## Calculated values of density of states near the Fermi level and change in volume per atom across point defects in crystals that contain nitrogen

The table lists the density of states near the Fermi level and change in volume per atom of 12 point defects in crystals that contain nitrogen. We calculate all values with r2SCAN in VASP.

| crystal | crystal structure | defect | DOS within 0.4 eV of the Fermi level (states/eV per atom) | change in volume (%) |
|---|---|---|---|---|
| Zr2Ti3N5 | I4/mmm | 10% C | 0.392 | 0.861 |
| ScN | rock salt | Ta-doped, cell of 32 atoms | 0.117 | -1.034 |
| Zr6CN5 | P-3m1 | 5% S | 0.302 | 1.898 |
| Zr4TiN5 | R-3m | 6.67% S | 0.361 | 3.296 |
| AlBSbN | R3m | 14.3% Zn | 0.090 | 0.460 |
| AlIn3PN3 | P3m1 | Sn-doped, cell of 32 atoms | 0.098 | 0.243 |
| Nb3MoN4 | Pmm2 | 8.33% Sb | 0.270 | 1.834 |
| MoN | P6_3mc | Ag-doped, cell of 32 atoms | 0.392 | 1.616 |
| ZrHfN2 | P-6m2 | Pb-doped, cell of 36 atoms | 0.246 | 2.471 |
| ZrTiN | Pmn2_1 | O-doped, cell of 24 atoms | 0.485 | -0.249 |
| CrWCN | Pmm2 | 25% V | 0.348 | 0.815 |
| HfTi3C2N2 | P4/mmm | Sn-doped, cell of 32 atoms | 0.287 | 1.884 |

In this set, the change in volume per atom does not follow the density of states near the Fermi level in any evident way.